### Crystals that contain mercury: band gap, density, mean nearest-neighbour distance and formation energy

For this part of the report we calculated the band gap, density, mean nearest-neighbour distance and formation energy of 10 crystals that contain mercury using r2SCAN in VASP, and the results are collected in the table.

\begin{tabular}{lrrrr}
\hline
crystal & band gap (eV) & density (g/cm³) & mean nearest-neighbour distance (Å) & formation energy (eV/atom) \\
\hline
Hg3TeSe2 (P3m1) & 0.0 & 7.768 & 2.704 & -0.21 \\
Cd3HgSe4 (Pc) & 0.6 & 6.083 & 2.660 & -0.62 \\
MgCdHgTe3 (Imm2) & 1.0 & 5.723 & 2.818 & -0.60 \\
MgHg2Te3 (P3m1) & 0.2 & 6.405 & 2.823 & -0.47 \\
GaAgHg2Se3S (Cm) & 0.2 & 6.695 & 2.448 & -0.39 \\
Hg5Te4Se (I-4m2) & 0.0 & 7.696 & 2.804 & -0.20 \\
CdHgSn2Se2 (Pccm) & 0.0 & 7.270 & 2.847 & -0.24 \\
Cu2HgPbSeS3 (Cm) & 0.0 & 6.404 & 2.382 & -0.29 \\
CaZnHgS3 (P3m1) & 1.2 & 4.393 & 2.473 & -1.02 \\
HgPb2B2O6 (R-3m) & 2.1 & 8.259 & 1.712 & -1.66 \\
\hline
\end{tabular}

The formation energy ranges from -1.66 eV/atom for HgPb2B2O6 up to -0.20 eV/atom for Hg5Te4Se. Most of the time, the crystals whose band gap is larger are the ones whose formation energy is lower. This does not hold for MgCdHgTe3 and Cd3HgSe4, though: the band gap of MgCdHgTe3 is larger (1.0 eV compared with 0.6 eV), yet its formation energy is higher than that of Cd3HgSe4 (-0.60 eV/atom compared with -0.62 eV/atom). We split the table into the 6 crystals that contain selenium and the others. The mean formation energy is -0.33 eV/atom for the first group and -0.94 eV/atom for the second.